For each of 6 crystals that contain palladium, the table gives the longitudinal speed of sound, elastic constant C11 and shear modulus as calculated with PBEsol in the unnamed code.

```
crystal,longitudinal speed of sound (km/s),C11 (GPa),shear modulus (GPa)
PdRu (P-3m1),5.60,440.6,94.83
Pd2Pt7 (P-31m),4.32,378.9,69.83
InPd5 (P-62m),4.67,266.4,54.19
Pd6SiGe2 (P-62m),5.01,259.8,54.73
AlCuPd2 (I4/mmm),5.35,253.6,64.95
PdSn2 (fluorite),3.80,126.9,22.65
```

There is a general tendency for a higher shear modulus to be accompanied by a higher longitudinal speed of sound. The tendency does not hold for Pd2Pt7 and Pd6SiGe2. Here the crystal with the higher shear modulus, Pd2Pt7 (69.83 GPa against 54.73 GPa), has the lower longitudinal speed of sound (4.32 km/s against 5.01 km/s).